Below are 6 crystals of space group Pmmn with their formation energy, mean nearest-neighbour distance, density and density of states near the Fermi level, as calculated in VASP 6.6.1 with PBEsol.

```
crystal   formation energy (eV/atom)  mean nearest-neighbour distance (Å)  density (g/cm³)  DOS within 0.2 eV of the Fermi level (states/eV per atom)
MnCo                          0.0215                                2.399            9.402                                                      1.544
NbNi3                        -0.3334                                2.496            9.401                                                      0.646
Cu2SnBi                       0.1629                                2.626            9.209                                                      0.386
Cu3Sb                         0.0599                                2.593            9.022                                                      0.280
ScTaZnAs                     -0.3371                                2.591            8.359                                                      0.440
ZrTiSi2                      -0.6400                                2.605            5.001                                                      0.414
```

The density of states near the Fermi level ranges from 0.280 states/eV per atom for Cu3Sb up to 1.544 states/eV per atom for MnCo. On the whole, the mean nearest-neighbour distance and the density of states near the Fermi level move in opposite directions: a larger mean nearest-neighbour distance tends to come with a lower density of states near the Fermi level. Cu2SnBi and Cu3Sb do not follow this. The mean nearest-neighbour distance of Cu2SnBi is larger (2.626 Å versus 2.593 Å), but its density of states near the Fermi level of 0.386 states/eV per atom is higher than the 0.280 states/eV per atom of Cu3Sb.